### Calculated maximum gap near the Fermi level and maximum atomic spin moment of point defects in crystals that contain oxygen

We begin with a table of 9 point defects in crystals that contain oxygen. It shows the maximum gap near the Fermi level and maximum atomic spin moment of each crystal, calculated in GPAW 26.7.0 with LDA.

| crystal | crystal structure | defect | max. gap near the Fermi level (eV) | max. spin moment of an atom (μB) |
|---|---|---|---|---|
| MgZnSi2O6 | R3 | Sb-doped, cell of 40 atoms | 2.66 | 0.209 |
| In2Si2O7 | C2/m | 4.76% N | 1.71 | 0.258 |
| MgZnO2 | C2/m | Mg vacancy (site 2 of 2), cell of 31 atoms | 1.94 | 0.255 |
| MgZnSn2O6 | R3 | Zn-on-Sn antisite (site 2 of 2), cell of 40 atoms | 1.97 | 0.161 |
| GeSnO4 | Cmmm | Ge vacancy, cell of 23 atoms | 1.61 | 0.340 |
| SnO2 | P4_2/mnm | Sn vacancy, +3% biaxial strain in the (001) plane, cell of 23 atoms | 1.17 | 0.367 |
| HfGeO4 | Cmmm | Ge vacancy, cell of 23 atoms | 2.74 | 0.541 |
| BaAu2O4 | I4_1/a | Au vacancy, cell of 27 atoms | 1.36 | 0.265 |
| TaSbO5 | Pm | H interstitial, cell of 29 atoms | 0.77 | 0.234 |

- Among these crystals, the maximum atomic spin moment is largest for the Ge vacancy in HfGeO4 and smallest for the Zn-on-Sn antisite in MgZnSn2O6, with values of 0.541 μB and 0.161 μB respectively.
- We find no clear connection between maximum atomic spin moment and maximum gap near the Fermi level among these crystals.
- It is useful to divide the table into two groups. For the 3 crystals that contain zinc, the mean maximum atomic spin moment is 0.208 μB. For the other crystals it is 0.334 μB.